### Niobium-doped crystals and their calculated distance to the site's neighbours and substitution energy

This table gives the distance to the site's neighbours and substitution energy of 8 niobium-doped crystals, as obtained from PET-MAD-S 1.6 calculations carried out in UPET.

```
crystal,crystal structure,defect,mean distance to neighbours (Å),substitution energy (eV)
ScHf5,P-62m,"Nb-doped, cell of 36 atoms",3.14,0.6
Ta2W2CN3,Cmm2,"Nb-doped, cell of 32 atoms",2.23,-2.1
VIr,P4/mmm,"Nb-doped, cell of 32 atoms",2.77,0.0
WSi2,I4/mmm,"Nb-doped, cell of 27 atoms",2.62,-0.4
ReMoO6,P4mm,"Nb-doped, cell of 32 atoms",1.98,-2.2
Mo3Ge,Pm-3n,"Nb-doped, cell of 32 atoms",2.88,-0.4
TaW2MoN4,P-3m1,"Nb-doped, cell of 32 atoms",2.25,-0.4
W,bcc,"Nb-doped, cell of 32 atoms",2.76,-0.2
```

Looking down the table, one sees that the substitution energy mostly follows the distance to the site's neighbours: crystals with a larger distance to the site's neighbours usually have a higher substitution energy. Nb-doped Mo3Ge is an exception to this trend: its distance to the site's neighbours is larger than that of Nb-doped W (2.88 Å against 2.76 Å), yet its substitution energy is lower (-0.4 eV against -0.2 eV). The distance to the site's neighbours hardly distinguishes Nb-doped Ta2W2CN3 (2.23 Å) from Nb-doped TaW2MoN4 (2.25 Å), but the substitution energy does: -2.1 eV against -0.4 eV.